The data set covers 12 crystals that contain platinum. For each of them the table gives the density of states near the Fermi level, degree of spin polarisation near the Fermi level and maximum atomic spin moment, calculated with PBEsol in GPAW. Before these calculations, the crystal structures were relaxed with PBE.

```
crystal       structure  DOS within 0.2 eV of the Fermi level (states/eV per atom)  degree of spin polarisation (%)  max. spin moment of an atom (μB)
FePt9             P-6m2                                                      1.510                             0.58                              2.93
MnCoNiPt           P4mm                                                      1.455                             1.32                              2.72
MnPdPt2            P4mm                                                      1.173                             8.56                              3.68
NiPt2Rh            P3m1                                                      1.772                            27.39                              0.88
FePt3        Cu3Au type                                                      1.115                            35.88                              3.21
MnFe4Ni3Pt2        P4mm                                                      0.828                            45.82                              3.28
Co3PtSi4           P4mm                                                      0.825                            47.76                              0.61
CoPd2Pt              Cm                                                      1.138                            53.65                              2.08
Fe3Co2Pt         P4/mmm                                                      0.716                            54.13                              2.83
MnFePt2           I-4m2                                                      0.723                            55.40                              3.38
Fe3Pd3Pt2         P-4m2                                                      0.907                            57.45                              3.03
Fe3Co3Pt2         P-4m2                                                      0.996                            57.64                              2.71
```

The density of states near the Fermi level and the degree of spin polarisation near the Fermi level tend to run against each other: where the density of states near the Fermi level is higher, the degree of spin polarisation near the Fermi level is mostly lower. Compare Fe3Co3Pt2 with Co3PtSi4. With 0.996 states/eV per atom against 0.825 states/eV per atom, Fe3Co3Pt2 has a higher density of states near the Fermi level, yet its degree of spin polarisation near the Fermi level of 57.64 % is higher than the 47.76 % of Co3PtSi4.